# Computed volume per atom, elastic constant C12 and shear modulus of selected crystals of space group Fd-3m

This file covers 9 crystals of space group Fd-3m. Their volume per atom, elastic constant C12 and shear modulus are results of calculations with PBE in the unnamed plane-wave code, not measured values.

```json
[
  {"crystal": "Ge3P4", "volume per atom (Å³)": 19.83, "C12 (GPa)": 71, "shear modulus (GPa)": 9.2},
  {"crystal": "MnTe2", "volume per atom (Å³)": 27.12, "C12 (GPa)": 18, "shear modulus (GPa)": 12.6},
  {"crystal": "MnSe2", "volume per atom (Å³)": 21.62, "C12 (GPa)": 23, "shear modulus (GPa)": 16.2},
  {"crystal": "MnS2", "volume per atom (Å³)": 18.49, "C12 (GPa)": 30, "shear modulus (GPa)": 22.4},
  {"crystal": "SnS2", "volume per atom (Å³)": 24.47, "C12 (GPa)": 27, "shear modulus (GPa)": 24.8},
  {"crystal": "Pd", "volume per atom (Å³)": 16.24, "C12 (GPa)": 125, "shear modulus (GPa)": 51.1},
  {"crystal": "MnO2", "volume per atom (Å³)": 11.16, "C12 (GPa)": 74, "shear modulus (GPa)": 67.6},
  {"crystal": "CsSe2O6", "volume per atom (Å³)": 13.68, "C12 (GPa)": 51, "shear modulus (GPa)": 81.5},
  {"crystal": "Ge3N4", "volume per atom (Å³)": 10.26, "C12 (GPa)": 145, "shear modulus (GPa)": 157.7}
]
```

Across the table, the shear modulus mostly falls as the volume per atom rises, though not in every case. The tendency does not hold for SnS2 and Ge3P4. Although the volume per atom of SnS2 is larger (24.47 Å³ compared with 19.83 Å³), its shear modulus, 24.8 GPa, is higher than that of Ge3P4, 9.2 GPa. Within the table, the shear modulus is highest for Ge3N4, at 157.7 GPa, and lowest for Ge3P4, at 9.2 GPa. Densities calculated with PBE are usually slightly too low, because the volumes it gives are slightly larger than measured.